Calculated minimum direct gaps for crystals that contain caesium

For 6 crystals that contain caesium, the table gives minimum direct gaps. Everything in it was computed with TPSS in Quantum ESPRESSO 7.5. Structural relaxation was done separately, with PBE, before any of these values were calculated. The mean atomic mass doesn't come out of the calculations at all. It is fixed by the formula.

```
crystal            structure  mean atomic mass (u)  minimum direct gap (eV)
Cs2Au2IBr5              Fmm2                   119                     0.63
CsAu3O2                P-3m1                   126                     2.15
CsMnI3              P6_3/mmc                   114                     2.50
CsLiTa2O6               Amm2                    60                     3.34
CsNbO3                  Amm2                    55                     4.41
CsCaF3      cubic perovskite                    46                     7.41
```

There is a general tendency for the minimum direct gap to be smaller where the mean atomic mass is higher, with some exceptions. CsAu3O2 doesn't fit that tendency. Its mean atomic mass is higher than that of Cs2Au2IBr5 (126 u against 119 u), yet its minimum direct gap is larger (2.15 eV against 0.63 eV). CsCaF3 has the largest minimum direct gap in the table (7.41 eV), and Cs2Au2IBr5 has the smallest minimum direct gap (0.63 eV).